## Work function and density of states near the Fermi level of films that contain nitrogen

This table holds calculated work function and density of states near the Fermi level of 7 films that contain nitrogen. Method: PW91, program: Quantum ESPRESSO 7.5. The structures used here are PBE relaxations.

| crystal | crystal structure | film | work function (eV) | DOS within 0.2 eV of the Fermi level (states/eV per atom) |
|---|---|---|---|---|
| HfTi3N4(010) | C2/m | 7.7 Å | 3.22 | 0.6 |
| LuTiN2(001) | – | 10 Å, Ti at the surface | 3.44 | 0.3 |
| HfN(110) | rock salt | 9.6 Å | 3.68 | 0.4 |
| NbN(10-10) | NiAs type | 10.3 Å | 3.73 | 0.5 |
| NbVN2(11-20) | P-6m2 | 8.6 Å | 4.08 | 0.7 |
| MoN(11-20) | WC type | 8.6 Å | 4.36 | 0.6 |
| TaWN2(010) | Pmc2_1 | 17.5 Å | 4.40 | 0.4 |

The density of states near the Fermi level is highest for NbVN2(11-20), at 0.7 states/eV per atom, and lowest for LuTiN2(001), at 0.3 states/eV per atom. No clear trend links the density of states near the Fermi level to the work function in these crystals.